For 6 crystals of space group R-3c, the densities of states near the Fermi level were calculated with PBE, using CP2K 2026.2. The results are gathered in the table below. The mean atomic mass in the table is not a result of the calculations. It follows directly from the formula.

| crystal | DOS within 0.2 eV of the Fermi level (states/eV per atom) | mean atomic mass (u) |
|---|---|---|
| MnBO3 | 0.25 | 22.75 |
| Zr3N2 | 0.41 | 60.34 |
| ZnWO3 | 0.43 | 59.44 |
| Al | 0.41 | 26.98 |
| Sn3O | 0.59 | 93.03 |
| TiBiO3 | 0.53 | 60.97 |

Among the crystals in the table, Sn3O has the highest density of states near the Fermi level (0.59 states/eV per atom), and MnBO3 has the lowest density of states near the Fermi level (0.25 states/eV per atom). There is a tendency in the table for the density of states near the Fermi level to be higher where the mean atomic mass is higher. Zr3N2 and ZnWO3 are one example that goes against this tendency. Zr3N2 has the higher mean atomic mass (60.34 u against 59.44 u), but its density of states near the Fermi level is lower: 0.41 states/eV per atom against 0.43 states/eV per atom.